The table lists defect formation energy, maximum shift of a host atom and outward shift of the neighbours for 10 point defects in crystals that contain palladium. All values were calculated with SevenNet-l3i5 in SevenNet.

| crystal | crystal structure | defect | defect formation energy (eV) | max. shift of a host atom (Å) | mean outward shift of neighbours (Å) |
|---|---|---|---|---|---|
| PdPt | P4/mmm | Pt-on-Pd antisite, cell of 32 atoms | −0.1 | 0.01 | 0.0 |
| KPd2O3 | R-3m | K vacancy, cell of 23 atoms | 3.1 | 0.06 | 0.1 |
| HgPd | P4/mmm | Pd-on-Hg antisite, cell of 32 atoms | −0.4 | 0.07 | 0.0 |
| AuPd | R-3m | Au vacancy, +1% biaxial strain in the (0001) plane, cell of 31 atoms | 0.8 | 0.08 | 0.0 |
| CaPd3O4 | Pm-3n | Ca vacancy, cell of 31 atoms | 6.2 | 0.11 | 0.1 |
| PdSi | Pnma | Si vacancy, cell of 31 atoms | −0.3 | 0.14 | 0.0 |
| NiPdSi2 | Pmn2_1 | Pd-on-Ni antisite, cell of 32 atoms | −0.1 | 0.16 | 0.1 |
| Sr2PdO3 | Immm | O vacancy (next to 1 Pd), +3.6% biaxial strain in the (001) plane, cell of 29 atoms | 3.2 | 0.22 | 0.0 |
| Ga7Pd3 | Im-3m | Ga vacancy (4-fold site), cell of 39 atoms | 0.8 | 0.27 | 0.1 |
| Zn2Cd4PdPt | Pmm2 | Zn vacancy (next to 8 Cd, 2 Pd and 2 Zn), cell of 31 atoms | 0.0 | 0.44 | 0.0 |

No clear tendency links the defect formation energy to the maximum shift of a host atom in these data. Of all crystals in the table, the Zn vacancy in Zn2Cd4PdPt has the largest maximum shift of a host atom, with 0.44 Å. The Pt-on-Pd antisite in PdPt has the smallest, with 0.01 Å. The defects considered here are neutral. Atoms removed or added are exchanged with the pure elements.